**Crystals that contain zirconium: phonon-limited resistivity at 300 K and formation energy**

In this experiment 12 crystals that contain zirconium were calculated with r2SCAN in the unnamed code, and their phonon-limited resistivity at 300 K and formation energy are set out below.

| crystal | structure | resistivity from phonons at 300 K (μΩ cm) | formation energy (eV/atom) |
|---|---|---|---|
| Zr3CN2 | Immm | 14.2 | −1.702 |
| Zr3C2N | I4/mmm | 15.6 | −1.403 |
| ZrTa3Al2C2 | P3m1 | 21.8 | −0.659 |
| ZrHfTi2Si4 | Pm | 22.3 | −0.834 |
| ZrTaSi | Ima2 | 27.0 | −0.680 |
| ZrHfSiGe | P4/mmm | 33.1 | −0.724 |
| Zr4AlSiN2 | P-6m2 | 37.4 | −1.228 |
| Zr2WSi2 | P4/mbm | 46.0 | −0.779 |
| MgZr2Ti | P4/mmm | 47.5 | −0.004 |
| Zr3Al3Ag2Pd | P-62m | 51.5 | −0.480 |
| ZrAlWC | P-6m2 | 82.6 | −0.398 |
| Zr3C | R-3c | 104.0 | −0.490 |

MgZr2Ti shows the highest formation energy in the table (−0.004 eV/atom), Zr3CN2 the lowest (−1.702 eV/atom). On the whole, the phonon-limited resistivity at 300 K is higher where the formation energy is higher. The tendency fails for ZrTa3Al2C2 relative to Zr4AlSiN2: the formation energy is higher for ZrTa3Al2C2 (−0.659 eV/atom, as against −1.228 eV/atom), whereas the phonon-limited resistivity at 300 K is lower (21.8 μΩ cm, as against 37.4 μΩ cm). A further exception is MgZr2Ti: its formation energy of −0.004 eV/atom is higher than the −0.490 eV/atom of Zr3C, yet its phonon-limited resistivity at 300 K of 47.5 μΩ cm is lower than the 104.0 μΩ cm of Zr3C. The 3 crystals that contain nitrogen have a mean formation energy of −1.444 eV/atom, the remainder one of −0.561 eV/atom.